This data set contains 10 crystals of the NiAs type. For each, VASP 6.6.1 with r2SCAN provides the calculated Fermi velocity, density of states near the Fermi level and lattice parameter a.

| crystal | mean Fermi velocity (×10⁵ m/s) | DOS within 0.2 eV of the Fermi level (states/eV per atom) | a (Å) |
|---|---|---|---|
| CuBi | 9.09 | 0.39 | 4.37 |
| MgAu | 10.39 | 0.28 | 4.19 |
| IrSn | 7.92 | 0.38 | 3.99 |
| PdSi | 7.14 | 0.45 | 3.62 |
| TaC | 5.24 | 0.35 | 3.14 |
| NbC | 4.48 | 0.44 | 3.13 |
| TcN | 5.63 | 0.61 | 2.80 |
| CoPt | 4.05 | 0.91 | 2.70 |
| CoPd | 3.54 | 0.99 | 2.67 |
| CoNi | 3.47 | 0.98 | 2.45 |

The lattice parameter a ranges from 2.45 Å for CoNi to 4.37 Å for CuBi. In most cases, a crystal whose lattice parameter a is larger also has a higher Fermi velocity. Compare CuBi with MgAu: CuBi has a larger lattice parameter a (4.37 Å against 4.19 Å), and still its Fermi velocity is lower (9.09 ×10⁵ m/s against 10.39 ×10⁵ m/s). Averaged over the 3 crystals that contain cobalt, the lattice parameter a comes to 2.61 Å. The other crystals give a mean of 3.61 Å. The lattice parameter a climbs at each step of the series CoNi 2.45 Å, CoPd 2.67 Å, CoPt 2.70 Å, in which one element descends its group.